A table of maximum shift of a host atom and defect formation energy for point defects in crystals that contain carbon

We calculated the maximum shift of a host atom and defect formation energy of 9 point defects in crystals that contain carbon with PET-OMAD-S in UPET 0.3.1 and list the results below.

```
crystal   crystal structure                                                                         defect  max. shift of a host atom (Å)  defect formation energy (eV)
Si5SnC6                P3m1                                            Si-on-Sn antisite, cell of 48 atoms                          0.236                        −3.213
Ge3C                   P3m1                                     Ge vacancy (site 2 of 6), cell of 31 atoms                          0.521                        −0.426
HfTiCN               P4/mmm     C-on-N antisite, +0.5% biaxial strain in the (001) plane, cell of 32 atoms                          0.040                         1.978
ZrHf7C8              P4/mmm                                               N interstitial, cell of 33 atoms                          0.584                         2.183
Zr2TaC             P6_3/mmc                                              Ta interstitial, cell of 33 atoms                          0.909                         2.198
Ta2C              CdI2 type         Ta vacancy, −1.5% biaxial strain in the (0001) plane, cell of 26 atoms                          0.046                         3.551
NbMo2CN2              P-6m2                                               C interstitial, cell of 25 atoms                          0.717                         5.171
Nb2AlC             P6_3/mmc  Al-on-C antisite, −0.75% biaxial strain in the (0001) plane, cell of 32 atoms                          0.183                         5.615
TiTa2C3               P-3m1                                                   Ta vacancy, cell of 23 atoms                          0.068                         5.682
```

Ranked by maximum shift of a host atom, the crystals show no orderly sequence in defect formation energy. No crystal in the table exceeds the Ta interstitial in Zr2TaC in maximum shift of a host atom, at 0.909 Å, and none falls below the C-on-N antisite in HfTiCN, at 0.040 Å.